**Computed formation energy and mean nearest-neighbour distance for crystals of two elements**

This table lists 12 crystals of two elements with their formation energy and mean nearest-neighbour distance. All values were calculated with PET-OMat-S in UPET.

```
crystal,structure,formation energy (eV/atom),mean nearest-neighbour distance (Å)
HoBi,rock salt,-0.81,3.15
CuS,P4_2/mmc,-0.13,2.30
MgIn3,I4/mmm,-0.06,3.29
PdPt3,P4/mmm,-0.02,2.80
Fe7Co,Cmmm,0.00,2.45
Ni3Cu,Pmmm,0.03,2.47
Fe6Ru,C2/m,0.06,2.47
Si7Pb3,I-4m2,0.18,2.53
RuW,Imma,0.22,2.63
Ni2Ir,I4/mcm,0.37,2.40
LiMn,CsCl type,0.46,2.67
WSi2,fluorite,0.52,2.56
```

Of all entries, WSi2 has the highest formation energy (0.52 eV/atom) and HoBi the lowest (-0.81 eV/atom). As far as this table goes, formation energy does not follow mean nearest-neighbour distance in any clear way.